Here we look at 13 crystals that contain oxygen. Their band gaps, as listed below, are results of calculations with LDA, performed in Quantum ESPRESSO. It should be mentioned that the crystal structures were taken from an earlier relaxation with PBEsol. Only the mean atomic mass is not a calculated quantity here, as it follows from the formula.

```json
[
  {"crystal": "HfTiPb2O6", "structure": "Pmm2", "mean atomic mass (u)": 73.68, "band gap (eV)": 2.30},
  {"crystal": "CsW3O9", "structure": "P6/mmm", "mean atomic mass (u)": 63.72, "band gap (eV)": 0.00},
  {"crystal": "BaZrO3", "structure": "Imma", "mean atomic mass (u)": 55.31, "band gap (eV)": 3.12},
  {"crystal": "LaYTaNbO8", "structure": "P2", "mean atomic mass (u)": 52.47, "band gap (eV)": 3.50},
  {"crystal": "TaNbO5", "structure": "Pmm2", "mean atomic mass (u)": 50.55, "band gap (eV)": 1.91},
  {"crystal": "ReTcO6", "structure": "P4/mmm", "mean atomic mass (u)": 47.40, "band gap (eV)": 0.00},
  {"crystal": "ZrNbO4", "structure": "R-3m", "mean atomic mass (u)": 41.35, "band gap (eV)": 0.00},
  {"crystal": "Sr3V2O7", "structure": "I4/mmm", "mean atomic mass (u)": 39.73, "band gap (eV)": 0.00},
  {"crystal": "Cu3O4", "structure": "Fd-3m", "mean atomic mass (u)": 36.38, "band gap (eV)": 0.00},
  {"crystal": "SiGeO4", "structure": "Pmn2_1", "mean atomic mass (u)": 27.45, "band gap (eV)": 2.87},
  {"crystal": "Na2AlGaO4", "structure": "C2/m", "mean atomic mass (u)": 25.84, "band gap (eV)": 3.77},
  {"crystal": "ScAlO3", "structure": "Pnma", "mean atomic mass (u)": 23.99, "band gap (eV)": 4.59},
  {"crystal": "Mg5CoO6", "structure": "P3m1", "mean atomic mass (u)": 23.04, "band gap (eV)": 0.00}
]
```

We find no clear connection between mean atomic mass and band gap among these crystals.

Band gaps calculated with LDA are usually smaller than measured ones.